The volume per atom and density shown in the table for 9 elemental crystals are not measured but computed, using PBE as implemented in the unnamed code.

| crystal | structure | volume per atom (Å³) | density (g/cm³) |
|---|---|---|---|
| La | Fd-3m | 55.5 | 4.2 |
| In | I4_1/amd | 28.8 | 6.6 |
| Cd | Cmmm | 23.9 | 7.8 |
| Hf | P3_121 | 22.4 | 13.3 |
| Li | Cmmm | 20.3 | 0.6 |
| Mo | hcp | 16.1 | 9.9 |
| Cu | R-3m | 12.0 | 8.8 |
| Ni | I4/mmm | 11.0 | 8.9 |
| C | Pmna | 7.8 | 2.5 |

The two ends of the table in volume per atom are La, with 55.5 Å³, and C, with 7.8 Å³, the former having the largest volume per atom and the latter the smallest volume per atom. Knowing the density of a crystal in this table tells us little about its volume per atom, since the two are not related in any evident way. Density can be written as the mean atomic mass divided by the volume per atom. When the mass is measured in u and the volume in Å³, the factor 1.6605 turns this quotient into a density in g/cm³.